### Films with (110) faces and their calculated electron affinity, ionisation energy and band gap

Each of the 6 films with (110) faces in the table was calculated with PBE+D3 in GPAW, and the rows give the resulting electron affinity, ionisation energy and band gap. All calculations start from structures that were relaxed earlier with r2SCAN.

| crystal | crystal structure | film | electron affinity (eV) | ionisation energy (eV) | band gap (eV) |
|---|---|---|---|---|---|
| InAs(110) | zinc blende | 6.4 Å | 4.3 | 4.821 | 0.525 |
| MgSnAs2(110) | I-42d | 4.3 Å | 4.1 | 5.422 | 1.311 |
| AgGaS2(110) | I-42d | 8.2 Å | 4.2 | 5.959 | 1.740 |
| AlN(110) | zinc blende | 12.4 Å | 2.8 | 5.605 | 2.757 |
| SiO2(110) | rutile | 5.9 Å | 3.7 | 7.953 | 4.206 |
| SiGeO4(110) | C222_1 | 14.9 Å | 3.9 | 8.181 | 4.309 |

- No crystal here exceeds SiGeO4(110) in band gap, which reaches 4.309 eV, and none falls below InAs(110), which comes to 0.525 eV.
- In most pairs of crystals, the one with the larger band gap also has the higher ionisation energy.
- Compare AlN(110) with AgGaS2(110): although AlN(110) has the larger band gap, 2.757 eV as opposed to 1.740 eV, its ionisation energy (5.605 eV) is lower than that of AgGaS2(110) (5.959 eV).